Table of band gaps for crystals of space group P2_1

Listed here are band gaps for 7 crystals of space group P2_1. The values were obtained from calculations with vdW-DF-cx in VASP. The geometries used here were obtained from an earlier relaxation with PBEsol. Values of mean atomic mass are taken from the formula and were not calculated. Calculations of this kind do not establish that every one of these crystals can be made. Some of them exist only on paper.

```
crystal    mean atomic mass (u)  band gap (eV)
Pt2TeSeS2                110.14            0.9
Cs2HgCl4                  86.89            3.0
FeMoSi2                   51.99            0.0
CoRuSi2                   54.04            0.0
Pd2TeSeS2                 80.59            0.7
Ba2SiGeO6                 47.14            4.1
CoPdGe2                   77.65            0.0
```

No consistent tendency links the band gap to the mean atomic mass among the listed crystals.